Computed minimum direct gap, formation energy, mean nearest-neighbour distance and density across crystals that contain germanium

The table lists minimum direct gap, formation energy, mean nearest-neighbour distance and density for 9 crystals that contain germanium, all calculated with r2SCAN in VASP.

```
crystal             minimum direct gap (eV)  formation energy (eV/atom)  mean nearest-neighbour distance (Å)  density (g/cm³)
HfGeO4 (P4/nbm)                         4.7                     −2.8557                                1.853              8.6
GeO2 (I4/mmm)                           3.7                     −1.6674                                1.719              2.7
Zn4SiGeO8 (P3m1)                        2.6                     −1.9064                                1.812              5.3
ZrTiGe2O6 (Pmm2)                        2.5                     −2.3887                                1.947              4.8
Si5Ge (P31m)                            1.1                      0.0189                                2.357              2.9
Zr2GeO6 (I4/mmm)                        0.8                     −2.7862                                2.152              6.2
Zr3GeO8 (P4/mmm)                        0.6                     −3.0236                                2.166              6.2
GeBi2Te2Se2 (Imm2)                      0.3                     −0.1498                                2.758              6.7
Ge3SnTe4 (C2/m)                         0.2                     −0.0570                                2.976              6.3
```

On the whole, crystals with a larger mean nearest-neighbour distance have a smaller minimum direct gap, though not without exception. Compare HfGeO4 with GeO2: HfGeO4 has the larger mean nearest-neighbour distance (1.853 Å against 1.719 Å) but the larger minimum direct gap (4.7 eV against 3.7 eV).